## Summary of band gap, electron affinity, surface energy and ionisation energy for films that contain arsenic

Listed below are 6 films that contain arsenic together with their band gap, electron affinity, surface energy and ionisation energy. These values were obtained from PBE calculations in PySCF.

```
crystal	crystal structure	film	band gap (eV)	electron affinity (eV)	surface energy (J/m²)	ionisation energy (eV)
In2SbAs(11-20)	R3m	6.8 Å	0.39	4.29	0.395	4.68
AlGaAsN(11-20)	P3m1	7.2 Å	0.51	4.43	0.083	4.93
InAs(11-20)	wurtzite	8.7 Å	1.03	3.96	0.377	4.99
AlAs(110)	zinc blende	8.1 Å	1.22	4.04	0.722	5.26
Al3AsP2(010)	Imm2	11.8 Å	1.11	4.39	0.919	5.49
Al2AsP(11-20)	P3m1	9.9 Å	1.70	3.83	0.723	5.52
```

The largest band gap in the table belongs to Al2AsP(11-20) (1.70 eV). The smallest belongs to In2SbAs(11-20) (0.39 eV). In general, crystals with a higher ionisation energy also have a larger band gap, although the relation is not strict. The tendency is not followed by Al3AsP2(010) and AlAs(110). Here Al3AsP2(010) has the higher ionisation energy, 5.49 eV compared with 5.26 eV, while its band gap of 1.11 eV is smaller than the value of 1.22 eV for AlAs(110). A close match in ionisation energy does not imply a close match in band gap. The ionisation energy of Al3AsP2(010) is 5.49 eV and that of Al2AsP(11-20) is 5.52 eV, while the corresponding band gaps are 1.11 eV and 1.70 eV.